The table holds calculated net spin moments per atom. It covers 10 crystals that contain tin. The calculations used PBE in VASP. Structures: relaxed first with PBEsol, a separate method. The mean atomic mass is not a calculated result. It follows from the formula.

```
crystal,mean atomic mass (u),net moment per atom (μB)
LaCeCu2Sn2 (P-3m1),107.3,0.15
LaCeCu2Sn2 (P-6m2),107.3,0.14
Ru4GeSn (P-6m2),99.3,0.23
Co2CuAg3Sn2 (Amm2),92.8,0.31
MnAlCuSn (P4mm),66.0,0.00
TaFeSn2O6 (P4/mmm),57.0,0.33
BaFeSn2O6 (P4/mmm),52.7,0.40
VSnS4 (Cmmm),49.6,0.18
Sr2RuSnO6 (I4/m),49.1,0.20
TiSi2SnC2 (P3m1),41.1,0.06
```

Of all entries, BaFeSn2O6 has the largest net spin moment per atom: 0.40 μB. At the other end is MnAlCuSn, with 0.00 μB. There is no clear link between the mean atomic mass and the net spin moment per atom in these data.